For each of 9 crystals that contain aluminium, the formation energy, estimated Vickers hardness and Debye temperature were calculated with PET-OMAD-S, using UPET, and are entered in the table.

```
crystal,structure,formation energy (eV/atom),estimated Vickers hardness (GPa),elastic Debye temperature (K)
Ga3AlN4,P3m1,-0.8283,15.76,649.2
AlGaIn3N5,Cm,-0.3843,10.00,453.8
AlGa2As2N,I-4m2,-0.2070,6.30,364.9
AlIn6BP6N2,Imm2,-0.1137,5.89,346.8
Al4As3P,Pmm2,-0.4626,5.62,390.3
Al2Ga2InAs5,Imm2,-0.3258,4.93,302.1
Al3Ga3Sb5As,P3m1,-0.1384,4.20,262.1
GaAlSb2,F-43m,-0.1191,4.18,256.5
AlIn2As3,I-4m2,-0.2635,4.14,260.1
```

Range of formation energy: from −0.8283 eV/atom for Ga3AlN4 up to −0.1137 eV/atom for AlIn6BP6N2. There is a general tendency here for a higher Debye temperature to go with a lower formation energy. AlIn6BP6N2 goes against this: its Debye temperature is higher than that of AlIn2As3 (346.8 K against 260.1 K), yet its formation energy of −0.1137 eV/atom is higher than the −0.2635 eV/atom of AlIn2As3.